Calculations with WC, carried out in GPAW 26.7.0, gave the maximum gap near the Fermi level and maximum atomic spin moment of 12 point defects in crystals that contain oxygen shown in the table. Before the properties were calculated, each structure had been relaxed at the r2SCAN level.

| crystal | crystal structure | defect | max. gap near the Fermi level (eV) | max. spin moment of an atom (μB) |
|---|---|---|---|---|
| CoH4Cl2O2 | C2/m | Fe-doped, cell of 36 atoms | 0.30 | 3.55 |
| SiO2 | I-42d | Si vacancy, cell of 23 atoms | 4.66 | 0.51 |
| ZrHfO4 | I4_1/a | Zr vacancy, cell of 23 atoms | 3.46 | 0.43 |
| NbAlO4 | C2/m | 25% Sn | 3.18 | 0.41 |
| HfO2 | I4_1/amd | Hf vacancy, cell of 29 atoms | 3.77 | 0.40 |
| Al2O3 | R-3c | Te-doped, cell of 40 atoms | 1.95 | 0.37 |
| Mg3Zn2CdO6 | P3m1 | Mg vacancy (site 2 of 3), cell of 35 atoms | 0.91 | 0.27 |
| NbSbO4 | Pna2_1 | 25% Sn | 1.22 | 0.25 |
| SrTi2PbO6 | Pmm2 | 8.33% N | 1.06 | 0.22 |
| WO3 | P4/ncc | 8.33% N | 0.37 | 0.22 |
| LuScTa2O8 | P2 | Ta vacancy (site 1 of 2), cell of 23 atoms | 2.60 | 0.15 |
| Sn2O3 | – | Bi-doped, sheet, cell of 30 atoms | 2.15 | 0.12 |

The maximum gap near the Fermi level was largest for the Si vacancy in SiO2 (4.66 eV) and smallest for Fe-doped CoH4Cl2O2 (0.30 eV). In this set of crystals, the maximum atomic spin moment varied without any apparent dependence on the maximum gap near the Fermi level.